**Comparison of films with (001) faces by surface energy and minimum direct gap**

The 10 films with (001) faces in the table were treated with PBEsol in Quantum ESPRESSO 7.5, and their surface energy and minimum direct gap are given as calculated.

```
crystal         crystal structure    film  surface energy (J/m²)  minimum direct gap (eV)
Li2PtF6(001)             P4_2/mnm  13.7 Å                   0.33                    2.308
Sc2GaN3(001)               I4/mmm  13.2 Å                   1.08                    0.196
CaTe(001)               rock salt  15.7 Å                   0.36                    1.486
Sb3N5(001)                   Cmcm  10.4 Å                   1.63                    0.346
CsCl(001)               rock salt   3.5 Å                   0.11                    4.538
KCl(001)                rock salt  12.4 Å                   0.13                    5.029
Ti2GeO6(001)                   C2  11.9 Å                   1.55                    3.462
Na5Br2Cl3(001)               C2/m  12.8 Å                   0.22                    4.474
AlN(001)                rock salt   6.1 Å                   1.59                    3.280
CaMoO4(001)                I4_1/a   8.5 Å                   0.48                    3.339
```

Ordered by minimum direct gap, the crystals fall roughly into the reverse order of surface energy. Ti2GeO6(001) is an exception: its minimum direct gap is larger than that of Li2PtF6(001) (3.462 eV against 2.308 eV), yet its surface energy is higher (1.55 J/m² against 0.33 J/m²). The 3 crystals that contain nitrogen have a mean surface energy of 1.43 J/m², the others one of 0.45 J/m². No crystal in the table exceeds Sb3N5(001) in surface energy, at 1.63 J/m², and none falls below CsCl(001), at 0.11 J/m². The minimum direct gap is 3.280 eV for AlN(001) and 3.339 eV for CaMoO4(001), nearly equal, whereas the surface energy is clearly different at 1.59 J/m² and 0.48 J/m² respectively.